### Mean nearest-neighbour distance and work function computed for films with (001) faces

This table lists the mean nearest-neighbour distance and work function of 14 films with (001) faces, calculated with PBEsol in VASP.

```
crystal         crystal structure                     film  mean nearest-neighbour distance (Å)  work function (eV)
ZrTiSi4(001)                    –   8 Å, Zr at the surface                               2.5488                3.50
TaMo2(001)                   Cmcm                   11.2 Å                               2.6852                4.61
Pd(001)                       fcc                    7.8 Å                               2.7138                5.24
TiAl2(001)                   Cmcm                    9.4 Å                               2.7111                4.23
Hf2TiC3(001)                 Immm                   14.3 Å                               2.1962                3.51
Zr2PtSi(001)                    –   8 Å, Si at the surface                               2.6880                3.97
Au3Sn8Bi4(001)                  –  10 Å, Bi at the surface                               2.8011                3.90
Ta(001)                       bcc                   21.3 Å                               2.8060                3.91
NiGe(001)                       –   9 Å, Ge at the surface                               2.3332                4.55
TaC(001)                rock salt                   11.1 Å                               2.1722                3.73
Cu(001)                         –  11 Å, Cu at the surface                               2.5014                4.67
Ti2NbN3(001)               I4/mmm                   12.8 Å                               2.0702                3.24
SmS(001)                rock salt                    5.7 Å                               2.8164                2.46
VO2(001)                     Pnma                    8.4 Å                               1.8068                4.48
```

SmS(001) shows the largest mean nearest-neighbour distance in the set, 2.8164 Å, while VO2(001) shows the smallest, 1.8068 Å. In this table, the mean nearest-neighbour distance and the work function show no clear relation. Au3Sn8Bi4(001) and SmS(001) have nearly the same mean nearest-neighbour distance (2.8011 Å and 2.8164 Å) but clearly different values of the work function (3.90 eV and 2.46 eV).